### Minimum direct gaps for a set of crystals of three elements

Below are calculated minimum direct gaps for 7 crystals of three elements. The calculations used LDA+U and ran in GPAW. The crystal structures were relaxed beforehand with a different method, PBEsol. The mean atomic mass is bookkeeping. It follows from the formula of each crystal.

```
crystal           minimum direct gap (eV)  mean atomic mass (u)
Li2FeO3 (Cmc2_1)                     0.85                 19.62
NaCoO2 (R-3m)                        2.43                 28.48
FeCS3 (R-3c)                         0.79                 32.81
TaVO5 (I4mm)                         0.24                 44.56
HfTiO4 (P-4m2)                       2.39                 48.39
TaSbO5 (I4mm)                        1.87                 54.67
TaSbO5 (Amm2)                        1.52                 54.67
```

NaCoO2 has the largest minimum direct gap in the table, at 2.43 eV. TaVO5 has the smallest, at 0.24 eV. The mean atomic mass and the minimum direct gap show no clear link in this table.